### Table of minimum direct gap, mean nearest-neighbour distance and surface energy for films that contain indium

For 10 films that contain indium, minimum direct gap, mean nearest-neighbour distance and surface energy were computed with r2SCAN, using the unnamed code, and are collected below.

```
crystal	crystal structure	film	minimum direct gap (eV)	mean nearest-neighbour distance (Å)	surface energy (J/m²)
YSc2InN4(100)	I-4m2	9.3 Å	1.336	2.2225	1.075
In2BAs3(100)	Imm2	9.8 Å	1.132	2.2616	0.406
AlGaInP3(110)	C222_1	5.3 Å	1.302	2.3637	0.969
GaInAg2Se4(100)	I-4	9.0 Å	1.052	2.4466	0.622
In2S3(10-10)	R-3c	3.8 Å	2.273	2.4733	0.232
Al2GaIn2As5(11-20)	R3m	8.3 Å	1.633	2.4892	0.641
Al2In3As5(11-20)	R3m	4.2 Å	2.198	2.4911	0.517
AlGa2InSb4(11-20)	R3m	4.4 Å	1.621	2.6345	0.432
ScInSe2(11-20)	R3m	7.6 Å	0.989	2.6374	0.476
Al2Ga3InSb6(10-10)	P31m	19.7 Å	0.866	2.6629	0.518
```

In2S3(10-10) has the largest minimum direct gap of the set, 2.273 eV, while the smallest minimum direct gap is that of Al2Ga3InSb6(10-10), 0.866 eV. For this set, mean nearest-neighbour distance shows no obvious dependence on minimum direct gap.